### Maximum atomic spin moment and mean nearest-neighbour distance of crystals that contain bismuth

The table below holds 6 crystals that contain bismuth. Its columns give the maximum atomic spin moment and mean nearest-neighbour distance. The values come from calculations with r2SCAN in VASP 6.6.1.

```
crystal            max. spin moment of an atom (μB)  mean nearest-neighbour distance (Å)
La2FeBiO6 (R-3)                                4.09                                 2.13
Ca2RuBiO6 (Fm-3m)                              2.16                                 2.16
Sr2FeBiO6 (Fm-3m)                              4.04                                 2.17
InCo4Bi (P-6m2)                                1.85                                 2.46
CoAg2Bi (Heusler)                              1.98                                 2.94
GdBi (rock salt)                               6.79                                 3.19
```

The maximum atomic spin moment does not follow the mean nearest-neighbour distance in any clear way. Neither rises nor falls with the other. The range of the mean nearest-neighbour distance runs from 2.13 Å for La2FeBiO6 to 3.19 Å for GdBi.